Surface energy, work function and density of states near the Fermi level for a set of films with (100) faces

We computed the surface energy, work function and density of states near the Fermi level of 12 films with (100) faces with r2SCAN in GPAW 26.7.0. The values are listed below.

| crystal | crystal structure | film | surface energy (J/m²) | work function (eV) | DOS within 0.2 eV of the Fermi level (states/eV per atom) |
|---|---|---|---|---|---|
| LaPd2Ge2(100) | I4/mmm | 6.5 Å | 1.32 | 3.9 | 0.82 |
| HfSi(100) | Pnma | 10.2 Å | 2.61 | 2.7 | 0.48 |
| Si7C(100) | C2/m | 11.2 Å | -0.31 | 4.5 | 0.33 |
| Nb2Mo3(100) | C2/m | 19.4 Å | 2.81 | 3.6 | 0.62 |
| GaRu3(100) | I4/mmm | 3.7 Å | 2.23 | 4.7 | 0.77 |
| SrAl4(100) | I4/mmm | 6.6 Å | 0.91 | 3.9 | 0.52 |
| Ba2Bi(100) | I4/mmm | 7.8 Å | 0.46 | 2.6 | 0.76 |
| TaPt3(100) | Pmmn | 6.8 Å | 1.94 | 5.1 | 0.36 |
| Nb2C(100) | Pnma | 16.3 Å | 3.27 | 3.3 | 0.47 |
| LaRhGe3(100) | I4mm | 4.4 Å | 1.07 | 4.2 | 0.64 |
| GaNiIrBi(100) | Pmn2_1 | 7.8 Å | 0.97 | 4.3 | 0.51 |
| Cu2As(100) | P4/nmm | 7.5 Å | 0.94 | 4.9 | 0.51 |

In this table, the work function and the surface energy show no clear relation to each other. At the two ends of the range in surface energy are Nb2C(100), with 3.27 J/m², and Si7C(100), with -0.31 J/m².